Calculations with PBE+D3(BJ), run in GPAW, provide the density of states near the Fermi level and energy above the bulk of the 9 sheets that contain platinum below.

| crystal | form | DOS within 0.2 eV of the Fermi level (states/eV per atom) | energy above the bulk (J/m²) |
|---|---|---|---|
| Pt2TeS | 3 layers | 0.527 | 0.994 |
| Pt2Te2SeS | 2 layers | 0.312 | 0.875 |
| HfPtTe2Se2 | 2 layers | 0.243 | 0.550 |
| NiPtSe2 | 2 layers | 0.575 | 0.878 |
| Pt2TeSe3 | single layer | 0.224 | 0.826 |
| CdPtSb3 | 2 layers | 0.509 | 0.904 |
| ZrPtTe2Se2 | 2 layers | 0.173 | 0.619 |
| Pt2TeSe2S | 3 layers | 0.251 | 0.860 |
| TiPtTe2Se2 | 2 layers | 0.390 | 0.623 |

- The table places NiPtSe2 at the top in density of states near the Fermi level with 0.575 states/eV per atom and ZrPtTe2Se2 at the bottom with 0.173 states/eV per atom.
- A higher density of states near the Fermi level generally goes along with a higher energy above the bulk in this table, although the trend is not strict.
- Compared with Pt2TeSe2S, TiPtTe2Se2 has a higher density of states near the Fermi level (0.390 states/eV per atom against 0.251 states/eV per atom) and still an energy above the bulk that is lower (0.623 J/m² against 0.860 J/m²).